# The volume per atom and band gap of crystals that contain strontium, as calculated

Here are 9 crystals that contain strontium with their volume per atom and band gap, calculated with BEEF-vdW using VASP. Keep in mind that the mean atomic mass comes from the formula, not from the calculations.

| crystal | structure | mean atomic mass (u) | volume per atom (Å³) | band gap (eV) |
|---|---|---|---|---|
| Sr2SiGeO6 | P4/mmm | 37.2 | 10.820 | 0.8 |
| Sr2NbAlO6 | Fm-3m | 39.1 | 12.176 | 3.0 |
| SrNi2O3 | Cmmm | 42.2 | 13.544 | 0.0 |
| BaSrZr2O6 | R3m | 50.3 | 14.966 | 3.3 |
| BaSrCu2S2F2 | P4mm | 56.8 | 18.732 | 1.7 |
| Sr2PbO4 | I4/mmm | 63.8 | 17.071 | 1.2 |
| SrCuGe3 | Fmm2 | 73.8 | 21.004 | 0.0 |
| SrHf2PbO6 | Imm2 | 74.8 | 14.144 | 3.6 |
| BaSrCu2Ge6 | Amm2 | 78.8 | 21.585 | 0.0 |

BaSrCu2Ge6 has the largest volume per atom in the table, at 21.585 Å³, and Sr2SiGeO6 the smallest, at 10.820 Å³. Broadly speaking, a crystal with a larger volume per atom also has a higher mean atomic mass, but the pattern is not strict. BaSrCu2S2F2 doesn't follow this. Its volume per atom is larger than that of SrHf2PbO6 (18.732 Å³ against 14.144 Å³), yet its mean atomic mass, 56.8 u, is lower than the 74.8 u of SrHf2PbO6.